Calculations with r2SCAN+rVV10 in VASP yield the maximum atomic spin moment, Fermi velocity and degree of spin polarisation near the Fermi level of the 8 crystals of the Cu3Au type in the table. The geometries come from an earlier relaxation with PBEsol. Only the mean atomic mass is taken directly from the formula.

| crystal | max. spin moment of an atom (μB) | mean Fermi velocity (×10⁵ m/s) | mean atomic mass (u) | degree of spin polarisation (%) |
|---|---|---|---|---|
| FePt3 | 3.48 | 4.338 | 160.27 | 23.9 |
| Fe3Pt | 2.96 | 3.099 | 90.65 | 69.2 |
| Fe3Pd | 2.96 | 3.046 | 68.49 | 74.3 |
| Mn3Pd | 3.10 | 2.404 | 67.81 | 33.6 |
| Fe3Ge | 2.62 | 4.875 | 60.04 | 4.5 |
| MnNi3 | 3.55 | 4.209 | 57.75 | 25.0 |
| AlNi3 | 0.33 | 3.196 | 50.77 | 62.3 |
| AlFe3 | 2.50 | 3.712 | 48.63 | 49.2 |

In the table, the highest Fermi velocity belongs to Fe3Ge (4.875 ×10⁵ m/s) and the lowest Fermi velocity to Mn3Pd (2.404 ×10⁵ m/s). On the whole, the Fermi velocity falls as the degree of spin polarisation near the Fermi level rises, though not in every case. The tendency does not hold for Fe3Pt and Mn3Pd: the degree of spin polarisation near the Fermi level of Fe3Pt is higher (69.2 % against 33.6 %), but its Fermi velocity, 3.099 ×10⁵ m/s, is higher than that of Mn3Pd, 2.404 ×10⁵ m/s.